**Density, density of states near the Fermi level and band gap of crystals that contain scandium**

For 14 crystals that contain scandium I computed the density, density of states near the Fermi level and band gap with r2SCAN in the unnamed plane-wave code, and the results are collected in the table below. The mean atomic mass in the table is not a calculated result but follows directly from the formula.

| crystal | structure | density (g/cm³) | DOS within 0.2 eV of the Fermi level (states/eV per atom) | mean atomic mass (u) | band gap (eV) |
|---|---|---|---|---|---|
| Sc3InO | Pm-3m | 5.06 | 0.65 | 53 | 0.00 |
| Sc4Zn2CuIr | R-3m | 6.71 | 0.48 | 71 | 0.00 |
| ScHfSb | P4/nmm | 8.37 | 0.77 | 115 | 0.00 |
| Sc2C | CdI2 type | 3.13 | 0.76 | 34 | 0.00 |
| Sc2Sb | P4/nmm | 5.06 | 0.85 | 71 | 0.00 |
| ScRuGe2 | Heusler | 7.65 | 0.50 | 73 | 0.00 |
| Sc2BC2 | I4/mmm | 3.50 | 0.35 | 25 | 0.00 |
| Sc2GaC | P6_3/mmc | 4.13 | 0.57 | 43 | 0.00 |
| LiY6Sc | P-6m2 | 3.96 | 1.76 | 73 | 0.00 |
| ScGa3 | Cu3Au type | 6.24 | 0.40 | 64 | 0.00 |
| Sc2Ge2B | I4/mmm | 4.24 | 0.48 | 49 | 0.00 |
| ScAg2 | I4/mmm | 7.78 | 0.37 | 87 | 0.00 |
| Sc2GeTe | R-3m | 5.15 | 0.14 | 73 | 0.00 |
| ScIn3C3 | P-6m2 | 5.65 | 0.65 | 61 | 0.00 |

On the whole, a higher mean atomic mass goes along with a higher density in this set. This does not hold for LiY6Sc and ScIn3C3: the mean atomic mass of LiY6Sc is higher (73 u compared with 61 u), but its density is lower, 3.96 g/cm³ against 5.65 g/cm³. Although its atoms are heavier, LiY6Sc is the less dense of the two because they take up more room, with a volume per atom of 30.672 Å³ against 17.877 Å³ for ScIn3C3. Since density is mean atomic mass divided by volume per atom, the larger volume accounts for it. The 4 crystals that contain carbon have a mean density of 4.10 g/cm³, against 6.02 g/cm³ for the rest. The density spans from 3.13 g/cm³ for Sc2C up to 8.37 g/cm³ for ScHfSb.